The following table holds calculated values. It gives the band gaps for 9 crystals that contain magnesium. The calculations used PBE0@PBE in GPAW. The structures used here were not relaxed with the same method. Their relaxation had been done with PBEsol. The mean atomic mass is fixed by the composition. It was not calculated.

| crystal | structure | mean atomic mass (u) | band gap (eV) |
|---|---|---|---|
| MgSiO3 | C2/m | 20.08 | 7.31 |
| LiMgBO3 | C2/c | 15.01 | 7.31 |
| MgCdHF3 | Cmcm | 32.45 | 6.65 |
| MgHfO3 | Cmce | 50.16 | 5.75 |
| MgAl2Se2S2 | C2 | 42.90 | 4.58 |
| Mg3ZnO4 | Pmm2 | 25.29 | 4.40 |
| Mg3CdTe4 | Cm | 86.97 | 3.29 |
| MgAg2GeS4 | Ama2 | 55.11 | 2.54 |
| MgPb2Se2S | Immm | 104.78 | 1.64 |

- Where the mean atomic mass is higher, the band gap is usually smaller.
- MgHfO3 and Mg3ZnO4 go against this tendency. The mean atomic mass of MgHfO3 is higher, at 50.16 u against 25.29 u. Yet its band gap is larger, at 5.75 eV against 4.40 eV.
- 3 crystals in the table contain sulfur. Their mean band gap is 2.92 eV. The mean for the other crystals is 5.79 eV.